## Computed band gap and mean nearest-neighbour distance for a set of crystals that contain hydrogen

The following table contains the calculated band gap and mean nearest-neighbour distance for 10 crystals that contain hydrogen. All values were obtained with optB86b-vdW in VASP 6.6.1.

\begin{tabular}{lrr}
\hline
crystal & band gap (eV) & mean nearest-neighbour distance (Å) \\
\hline
RbH (rock salt) & 2.89 & 2.971 \\
YHSe (P-6m2) & 1.57 & 2.452 \\
YHF (half-Heusler) & 0.00 & 2.330 \\
TiSnH6 (Fm-3m) & 0.00 & 1.885 \\
ZrV2H4 (I4\_1/a) & 0.00 & 1.825 \\
ZrHfV4H8 (I-4) & 0.00 & 1.824 \\
HfV2H4 (I4\_1/a) & 0.00 & 1.822 \\
LiAuH2S2 (Pm) & 0.74 & 1.718 \\
NaHF2 (R-3m) & 6.98 & 1.438 \\
H10C15O2 (P-1) & 1.66 & 1.160 \\
\hline
\end{tabular}

Averaged over the 3 crystals that contain vanadium, the band gap was 0.00 eV, whereas the average over the rest was 1.98 eV. In this set of crystals, the band gap varied without any apparent dependence on the mean nearest-neighbour distance.